This table collects calculated mean nearest-neighbour distance and minimum direct gap for 16 crystals of space group Cm. The calculations were carried out in VASP 6.6.1 with PBEsol.

\begin{tabular}{lrr}
\hline
crystal & mean nearest-neighbour distance (Å) & minimum direct gap (eV) \\
\hline
Mg2MoSiO7 & 1.7604 & 2.614 \\
Si3GeO8 & 1.7762 & 5.137 \\
TaNbO5 & 1.8832 & 2.827 \\
Si3SnC4 & 1.9165 & 2.239 \\
LaScTa2O8 & 1.9805 & 3.677 \\
Mg2GeSe2O2 & 2.0006 & 0.699 \\
ScIn3N4 & 2.1260 & 0.723 \\
Sc5AlInN7 & 2.1778 & 1.060 \\
In8AsP7 & 2.4025 & 0.477 \\
Y2AlGaP4 & 2.4473 & 1.054 \\
GaIn4AsP4 & 2.4812 & 0.395 \\
AlIn5P6 & 2.4823 & 0.896 \\
Al2In4As3P3 & 2.4932 & 0.684 \\
BePb4SeS4 & 2.4998 & 1.148 \\
Al2GaSb3 & 2.6573 & 0.591 \\
Cs3Rb5O4 & 2.7435 & 0.522 \\
\hline
\end{tabular}

On the whole, crystals with a larger mean nearest-neighbour distance have a smaller minimum direct gap, although the pattern is not perfect. One exception concerns BePb4SeS4 and Mg2GeSe2O2. The mean nearest-neighbour distance is larger for BePb4SeS4 (2.4998 Å) than for Mg2GeSe2O2 (2.0006 Å), while the minimum direct gap of BePb4SeS4, at 1.148 eV, is larger than that of Mg2GeSe2O2, at 0.699 eV. With nearly equal mean nearest-neighbour distance, 1.9805 Å for LaScTa2O8 and 2.0006 Å for Mg2GeSe2O2, the two crystals still have a clearly different minimum direct gap, 3.677 eV and 0.699 eV.